The table lists the densities of states near the Fermi level of 16 crystals of space group P4/mmm that contain carbon, calculated with PBE in CP2K. A relaxation with PBEsol precedes these calculations and supplies the crystal structures. The formula alone fixes the mean atomic mass, so this column is not a calculated result.

| crystal | mean atomic mass (u) | DOS within 0.2 eV of the Fermi level (states/eV per atom) |
|---|---|---|
| SrGaCO2 | 40.3 | 0.66 |
| Y6ZnInC2 | 73.8 | 0.85 |
| ZrVC2 | 41.5 | 0.47 |
| HfMoC2 | 74.6 | 0.40 |
| Cd6PtRuC2 | 99.5 | 0.64 |
| HfTiC2 | 62.6 | 0.14 |
| SrNiCO2 | 38.1 | 0.32 |
| HfTi3C4 | 46.3 | 0.15 |
| Ti6AlGaC2 | 40.8 | 0.59 |
| TiTa3C4 | 79.8 | 0.32 |
| ZrMoC2 | 52.8 | 0.42 |
| La6InCdC2 | 108.5 | 0.92 |
| Zr3HfC4 | 62.5 | 0.14 |
| TiMoC2 | 42.0 | 0.40 |
| Ti6AlInC2 | 45.3 | 0.62 |
| TaNbC2 | 74.5 | 0.33 |

Replacing one element by the next heavier one in its group gives no steady trend in the density of states near the Fermi level: TiMoC2 0.40 states/eV per atom, ZrMoC2 0.42 states/eV per atom, HfMoC2 0.40 states/eV per atom. Sorting by mean atomic mass leaves the density of states near the Fermi level without a recognizable pattern. A close match in mean atomic mass (73.8 u for Y6ZnInC2, 74.6 u for HfMoC2) comes with a clear difference in density of states near the Fermi level (0.85 states/eV per atom for Y6ZnInC2, 0.40 states/eV per atom for HfMoC2).